**Results for silver-doped crystals: substitution energy and maximum gap near the Fermi level**

Calculations with PBE in VASP provide the substitution energy and maximum gap near the Fermi level of 13 silver-doped crystals, which are set out in the table below.

```
crystal      crystal structure                                                               defect  substitution energy (eV)  max. gap near the Fermi level (eV)
Hf2NiPtGe2               P-4m2                                           Ag-doped, cell of 24 atoms                       2.4                                0.27
Ge2Sn4Te5Se               P3m1                                           Ag-doped, cell of 36 atoms                       0.7                                0.46
ZnCdTe2                    R3m                                           Ag-doped, cell of 28 atoms                       1.1                                0.70
Mg4GeSnO8                 P3m1                                           Ag-doped, cell of 28 atoms                       6.0                                0.87
Ti2CdNiO6                   R3                                           Ag-doped, cell of 40 atoms                       2.7                                1.16
Lu2CdS4                 spinel                                           Ag-doped, cell of 28 atoms                       1.9                                1.22
SrCu2O2               I4_1/amd                                           Ag-doped, cell of 30 atoms                       5.1                                1.32
Cd2SeSO8                    Pm                                           Ag-doped, cell of 24 atoms                       2.9                                1.57
Mg4ZnO5                   R-3m                                           Ag-doped, cell of 40 atoms                       6.4                                1.60
ZnBeO2                   I-42d                                           Ag-doped, cell of 40 atoms                       3.8                                1.82
Si3SnO8                   Immm                                           Ag-doped, cell of 48 atoms                       9.4                                2.47
KZnF3         cubic perovskite                                           Ag-doped, cell of 40 atoms                       4.0                                2.79
MgF2                    rutile  Ag-doped, +1.5% biaxial strain in the (001) plane, cell of 24 atoms                       7.8                                4.23
```

On the whole, crystals with a larger maximum gap near the Fermi level also tend to have a higher substitution energy, although the tendency is not without exceptions. Ag-doped Cd2SeSO8 runs against this tendency: its maximum gap near the Fermi level of 1.57 eV is larger than that of Ag-doped Mg4GeSnO8 (0.87 eV), yet its substitution energy, 2.9 eV, is lower than the 6.0 eV found for Ag-doped Mg4GeSnO8.

Another case runs against the trend. Although the maximum gap near the Fermi level of Ag-doped KZnF3 is larger than that of Ag-doped Mg4ZnO5 (2.79 eV versus 1.60 eV), the substitution energy of Ag-doped KZnF3 is lower, at 4.0 eV compared with 6.4 eV. Of all the crystals listed, Ag-doped MgF2 shows the largest maximum gap near the Fermi level (4.23 eV), while the smallest maximum gap near the Fermi level belongs to Ag-doped Hf2NiPtGe2 (0.27 eV). The defects considered here are neutral, and their energies refer to atoms exchanged with the pure elements.